Using GPAW at the PBE level, we obtain the change in volume per atom, maximum gap near the Fermi level and distance to the site's neighbours for 8 bromine-doped crystals. The table below summarizes them.

| crystal | crystal structure | defect | change in volume (%) | max. gap near the Fermi level (eV) | mean distance to neighbours (Å) |
|---|---|---|---|---|---|
| SrI2 | Pnma | Br-doped, cell of 24 atoms | −0.85 | 3.83 | 3.14 |
| NaScCl4 | Pbcn | Br-doped, cell of 24 atoms | 1.35 | 3.50 | 2.57 |
| Be4Se3S | P-43m | Br-doped, cell of 32 atoms | 1.84 | 2.59 | 2.49 |
| Cd2SeS | P-4m2 | Br-doped, cell of 32 atoms | 2.03 | 0.68 | 2.93 |
| SiGeSe2S2 | C2 | Br-doped, cell of 36 atoms | 2.41 | 0.70 | 2.63 |
| Zn3CdS4 | P3m1 | Br-doped, cell of 32 atoms | 2.54 | 1.47 | 2.76 |
| AlCuS2 | I-42d | Br-doped, cell of 32 atoms | 2.63 | 1.06 | 2.99 |
| HfSnS4 | Imma | Br-doped, cell of 24 atoms | 2.78 | 0.40 | 2.92 |

As a rule, though not without exception, the crystals with the larger change in volume per atom show the smaller maximum gap near the Fermi level. Br-doped Zn3CdS4 and Br-doped Cd2SeS depart from the trend. With a change in volume per atom of 2.54 %, Br-doped Zn3CdS4 exceeds Br-doped Cd2SeS (2.03 %), yet the maximum gap near the Fermi level of Br-doped Zn3CdS4, 1.47 eV, is larger than that of Br-doped Cd2SeS, 0.68 eV. Among these crystals, Br-doped SrI2 has the largest maximum gap near the Fermi level, 3.83 eV, and Br-doped HfSnS4 the smallest, 0.40 eV.